The band gaps in the following table were computed in VASP with HSEsol, for 9 crystals of space group P-4m2 that contain germanium. The crystal structures were relaxed beforehand with a different method, PBEsol. The mean atomic mass in the table is not a result of the calculations. It follows directly from the formula.

\begin{tabular}{lrr}
\hline
crystal & band gap (eV) & mean atomic mass (u) \\
\hline
Li4Hf2SiGeO10 & 6.415 & 35.9 \\
Li4Ti2SiGeO10 & 5.320 & 21.3 \\
ZrHfGe2O8 & 4.708 & 45.2 \\
ZrHfPt2Ge2 & 1.602 & 134.2 \\
SiGe3 & 0.875 & 61.5 \\
Si3Ge & 0.851 & 39.2 \\
Si3Ge4Sn & 0.734 & 61.7 \\
Hf2Ni2GeSn & 0.622 & 111.0 \\
SiGe2Sn & 0.565 & 73.0 \\
\hline
\end{tabular}

The band gap and the mean atomic mass mostly move in opposite directions here: when the band gap is larger, the mean atomic mass tends to be lower. ZrHfPt2Ge2 and Si3Ge4Sn go against this. The band gap of ZrHfPt2Ge2 is larger (1.602 eV against 0.734 eV), but its mean atomic mass is higher than that of Si3Ge4Sn (134.2 u against 61.7 u).